Table of volume per atom and density for crystals of space group P4/mmm that contain molybdenum

Here we give the volume per atom and density of 9 crystals of space group P4/mmm that contain molybdenum. The values come from PBE calculations in VASP 6.6.1. The calculations do not give the mean atomic mass. We obtain it from the formula.

| crystal | volume per atom (Å³) | mean atomic mass (u) | density (g/cm³) |
|---|---|---|---|
| W3Mo | 16.07 | 161.9 | 16.73 |
| Tl3MoSb2 | 26.03 | 158.8 | 10.13 |
| TaAuMo | 22.76 | 158.0 | 11.52 |
| NdMo | 22.89 | 120.1 | 8.71 |
| W3MoGe8 | 15.43 | 102.4 | 11.02 |
| MoSe3 | 21.10 | 83.2 | 6.55 |
| Li2Mo3Sb | 23.19 | 70.6 | 5.05 |
| Cu5Mo | 12.64 | 68.9 | 9.06 |
| NaMo | 18.85 | 59.5 | 5.24 |

The mean atomic mass and the density tend to rise together. A higher mean atomic mass usually comes with a higher density. Among the departures from this tendency is MoSe3. Its mean atomic mass of 83.2 u exceeds the 68.9 u of Cu5Mo, whereas its density (6.55 g/cm³) is lower than the 9.06 g/cm³ found for Cu5Mo.

The atoms of MoSe3 are heavier, yet MoSe3 is less dense than Cu5Mo. The reason is that they take up more room. The volume per atom is 21.10 Å³ for MoSe3 and 12.64 Å³ for Cu5Mo. Density is mean atomic mass divided by volume per atom, so the larger volume outweighs the higher mass. The mean atomic mass is almost equal for W3Mo (161.9 u) and Tl3MoSb2 (158.8 u). The density is not: 16.73 g/cm³ for W3Mo, 10.13 g/cm³ for Tl3MoSb2.